### Minimum direct gap, effective electron mass and effective hole mass of crystals of four elements

Calculated with r2SCAN in the unnamed plane-wave code: minimum direct gap, effective electron mass and effective hole mass of 15 crystals of four elements. Before these calculations, all structures had been relaxed with PBE. Unlike the other columns, the mean atomic mass needs no calculation. The formula fixes it.

```
crystal,structure,minimum direct gap (eV),mean atomic mass (u),electron mass (mₑ),hole mass (mₑ)
BaCdSeO,Pm,0.7,86.2,0.32,0.45
MgZn4CdO6,P3m1,0.8,41.2,0.21,0.71
ScAgSO,I-4m2,1.3,50.2,0.36,0.61
TaSn2SbO6,I4/m,1.4,63.6,0.39,0.39
Cd4SiGeO8,I-4,1.9,48.5,0.28,2.05
Sr2TaSbO6,I4/m,2.1,57.4,0.52,0.37
BaMgSeO,Pm,2.4,64.2,0.45,0.83
TiSnPb2O6,P4mm,2.5,67.7,0.55,0.66
YScAl2O6,P4/mmm,2.9,28.4,0.77,0.72
BaHfAl2O6,P4/mmm,3.0,46.6,0.60,2.04
Ba2ZrSnO6,P4/mmm,3.0,58.1,0.32,1.45
Sr2ZrSnO6,P4/mmm,3.5,48.1,0.33,1.42
KHf2BiO6,C2/m,3.6,70.1,1.42,0.73
Lu2TaNbO8,P2,4.2,62.6,3.53,2.13
Sr2ZrHfO6,I4/m,4.4,54.1,0.68,2.31
```

Minimum direct gap and effective hole mass tend to rise together. A larger minimum direct gap usually comes with a larger effective hole mass. The tendency does not always hold. For KHf2BiO6, the minimum direct gap is larger than for Cd4SiGeO8 (3.6 eV against 1.9 eV), and still its effective hole mass is smaller (0.73 mₑ against 2.05 mₑ). Of the crystals listed, 3 contain cadmium. For them the minimum direct gap averages 1.1 eV. The remaining crystals average 2.9 eV.